### Results for films with (110) faces: density of states near the Fermi level and work function

In this round I calculated density of states near the Fermi level and work function for 10 films with (110) faces using VASP with PBEsol, and I list the values here.

<table>
<tr><th>crystal</th><th>crystal structure</th><th>film</th><th>DOS within 0.2 eV of the Fermi level (states/eV per atom)</th><th>work function (eV)</th></tr>
<tr><td>Re2W5(110)</td><td>C2/m</td><td>8.6 Å</td><td>0.89</td><td>4.8</td></tr>
<tr><td>TiTaAl2(110)</td><td>Pmmm</td><td>6.9 Å</td><td>1.05</td><td>4.5</td></tr>
<tr><td>MnGa(110)</td><td>P4/mmm</td><td>3.8 Å</td><td>1.17</td><td>4.5</td></tr>
<tr><td>MnFeNi(110)</td><td>I4mm</td><td>5.2 Å</td><td>1.17</td><td>4.5</td></tr>
<tr><td>TiAl2Co2(110)</td><td>I4mm</td><td>4.0 Å</td><td>0.99</td><td>4.5</td></tr>
<tr><td>ZrGaCo2(110)</td><td>Heusler</td><td>8.5 Å</td><td>0.73</td><td>4.1</td></tr>
<tr><td>MoN(110)</td><td>I4/mmm</td><td>4.0 Å</td><td>0.41</td><td>3.7</td></tr>
<tr><td>TiVCN(110)</td><td>P4/mmm</td><td>4.1 Å</td><td>0.51</td><td>3.3</td></tr>
<tr><td>K5In2Hg8(110)</td><td>–</td><td>11 Å, In at the surface</td><td>0.56</td><td>3.1</td></tr>
<tr><td>ZrTi2N2O(110)</td><td>I4mm</td><td>4.4 Å</td><td>0.58</td><td>2.6</td></tr>
</table>

As far as I can see, the density of states near the Fermi level tends to follow the work function: where the work function is larger, the density of states near the Fermi level is usually higher too. The trend fails for MoN(110) and ZrTi2N2O(110). MoN(110) leads in work function, 3.7 eV to 2.6 eV, and yet its density of states near the Fermi level of 0.41 states/eV per atom is lower than the 0.58 states/eV per atom of ZrTi2N2O(110). Averaged over the 3 crystals that contain nitrogen, the density of states near the Fermi level is 0.50 states/eV per atom. For the rest it is 0.94 states/eV per atom.